For 11 crystals that contain oxygen, we compute the band gaps with rSCAN, using VASP, and collect the results in the table below. Before these calculations, we relax the crystal structures with r2SCAN. The formula of each crystal fixes its mean atomic mass, so this column is not a result of the calculations.

| crystal | structure | band gap (eV) | mean atomic mass (u) |
|---|---|---|---|
| TiRuO3 | R3c | 0.6 | 39 |
| ZrTiGe2O6 | Fm-3m | 2.0 | 38 |
| Mg2CdGe3O6 | Cm | 1.7 | 40 |
| Zr3TiS2O6 | Pm | 1.8 | 40 |
| Sr2ScNbO6 | P4/mmm | 1.1 | 41 |
| HfNbPb2O6 | P4/mmm | 0.0 | 78 |
| Ba3Nb2O8 | R-3m | 5.3 | 56 |
| As2O3 | P4_2/mcm | 0.0 | 40 |
| Ba3Sc2HfO9 | P-3m1 | 0.0 | 55 |
| ZrTiPb2O6 | P4mm | 2.8 | 65 |
| BaY2FeO6 | R-3 | 0.0 | 47 |

In this table, the band gap and the mean atomic mass show no clear relation. Some of these crystals exist only on paper, and calculations like these do not reveal whether all of them can be made.